## Density of states at the Fermi level and volume per atom of crystals of space group Amm2

Here we list 8 crystals of space group Amm2 together with their density of states at the Fermi level and volume per atom. The values are results of PBE calculations that we run in the unnamed code.

```
crystal    DOS at the Fermi level (states/eV per atom)  volume per atom (Å³)
CeGd3O4                                            0.9                19.892
MgCoAu                                             0.7                15.795
Cr2MoCN2                                           0.6                 8.864
CaZrSi2                                            0.5                20.084
TiNbGe2                                            0.5                16.776
Au4SnPbP4                                          0.3                21.378
Au4GePbP4                                          0.3                20.972
Au4SiPbP4                                          0.3                20.789
```

- On average, the density of states at the Fermi level comes to 0.3 states/eV per atom for the 3 crystals that contain phosphorus and to 0.6 states/eV per atom for the rest.
- Crystals with a higher density of states at the Fermi level mostly have a smaller volume per atom.
- One departure is seen for CeGd3O4, whose density of states at the Fermi level of 0.9 states/eV per atom is higher than the 0.6 states/eV per atom of Cr2MoCN2, while its volume per atom of 19.892 Å³ is larger than the 8.864 Å³ of Cr2MoCN2.